Below are the density of states near the Fermi level and work function for 12 films that contain titanium. I obtained every value from LDA calculations run in SIESTA. For the structures I used geometries previously relaxed with PBE.

```json
[
  {"crystal": "TiSiGe(100)", "crystal structure": "Fdd2", "film": "4.9 Å", "DOS within 0.2 eV of the Fermi level (states/eV per atom)": 0.51, "work function (eV)": 4.77},
  {"crystal": "TiAlNiRu(110)", "crystal structure": "P4mm", "film": "6.5 Å", "DOS within 0.2 eV of the Fermi level (states/eV per atom)": 0.51, "work function (eV)": 4.56},
  {"crystal": "TiTaRu2(110)", "crystal structure": "P4/mmm", "film": "8.8 Å", "DOS within 0.2 eV of the Fermi level (states/eV per atom)": 0.73, "work function (eV)": 4.53},
  {"crystal": "TiGe2(001)", "crystal structure": "Fddd", "film": "8.8 Å", "DOS within 0.2 eV of the Fermi level (states/eV per atom)": 0.95, "work function (eV)": 4.19},
  {"crystal": "TiSi(010)", "crystal structure": "Pnma", "film": "5.5 Å", "DOS within 0.2 eV of the Fermi level (states/eV per atom)": 0.63, "work function (eV)": 4.10},
  {"crystal": "TiNb2CN2(10-10)", "crystal structure": "P-3m1", "film": "8.1 Å", "DOS within 0.2 eV of the Fermi level (states/eV per atom)": 0.53, "work function (eV)": 3.94},
  {"crystal": "TiNiSi(001)", "crystal structure": "Pnma", "film": "3.5 Å", "DOS within 0.2 eV of the Fermi level (states/eV per atom)": 1.17, "work function (eV)": 3.82},
  {"crystal": "Ti2CN(110)", "crystal structure": "P4/mmm", "film": "4.3 Å", "DOS within 0.2 eV of the Fermi level (states/eV per atom)": 0.37, "work function (eV)": 3.57},
  {"crystal": "HfTi3(110)", "crystal structure": "P4/mmm", "film": "8.5 Å", "DOS within 0.2 eV of the Fermi level (states/eV per atom)": 1.61, "work function (eV)": 3.51},
  {"crystal": "TiB(001)", "crystal structure": "Pnma", "film": "9.1 Å", "DOS within 0.2 eV of the Fermi level (states/eV per atom)": 0.75, "work function (eV)": 3.50},
  {"crystal": "TiWC(11-20)", "crystal structure": "P3m1", "film": "4.5 Å", "DOS within 0.2 eV of the Fermi level (states/eV per atom)": 0.80, "work function (eV)": 3.47},
  {"crystal": "Ti6CN5(001)", "crystal structure": "Cmmm", "film": "12.8 Å", "DOS within 0.2 eV of the Fermi level (states/eV per atom)": 0.37, "work function (eV)": 3.22}
]
```

Of the crystals in the table, TiSiGe(100) has the largest work function (4.77 eV) and Ti6CN5(001) the smallest work function (3.22 eV). The values of work function do not follow the density of states near the Fermi level in any obvious way. For the 4 entries that contain carbon, I get a mean work function of 3.55 eV. The other crystals give a mean of 4.12 eV.